# Summary of density, volume per atom, bulk modulus and Young's modulus in crystals that contain zinc

For 10 crystals that contain zinc, we calculated the density, volume per atom, bulk modulus and Young's modulus with PET-OMat-S, using UPET, and collect the results here.

| crystal | density (g/cm³) | volume per atom (Å³) | bulk modulus (GPa) | Young's modulus (GPa) |
|---|---|---|---|---|
| Mg6Zn2CN (P4/mmm) | 3.066 | 16.39 | 68.2 | 107 |
| Mg3ZnSe4 (P-43m) | 3.607 | 26.13 | 47.1 | 49 |
| ZnCoF4 (Cmmm) | 4.562 | 12.15 | 98.0 | 91 |
| MgZn3O4 (P-43m) | 4.781 | 12.35 | 124.1 | 115 |
| Zn4TeSe2S (Aem2) | 4.984 | 24.12 | 53.9 | 69 |
| ZnCuTeS (R3m) | 5.313 | 22.55 | 55.7 | 33 |
| Zn2CdHgTe2Se2 (Pc) | 5.951 | 29.89 | 41.9 | 47 |
| ZnPb2Te2Se (I4/mmm) | 7.060 | 31.91 | 22.9 | 36 |
| NbV2Zn (Ama2) | 7.217 | 14.96 | 145.8 | 100 |
| ZnCo4Pb (P-6m2) | 10.350 | 13.59 | 126.7 | 81 |

Across the table, bulk modulus and volume per atom mostly move in opposite directions, a higher bulk modulus usually meaning a smaller volume per atom. NbV2Zn runs against this trend: its bulk modulus is higher than that of ZnCoF4 (145.8 GPa against 98.0 GPa), yet its volume per atom, at 14.96 Å³, is larger than the 12.15 Å³ of ZnCoF4. Averaged over the 4 entries that contain selenium, the bulk modulus is 41.5 GPa. For the rest it is 103.1 GPa. The highest bulk modulus in the table belongs to NbV2Zn (145.8 GPa), the lowest to ZnPb2Te2Se (22.9 GPa).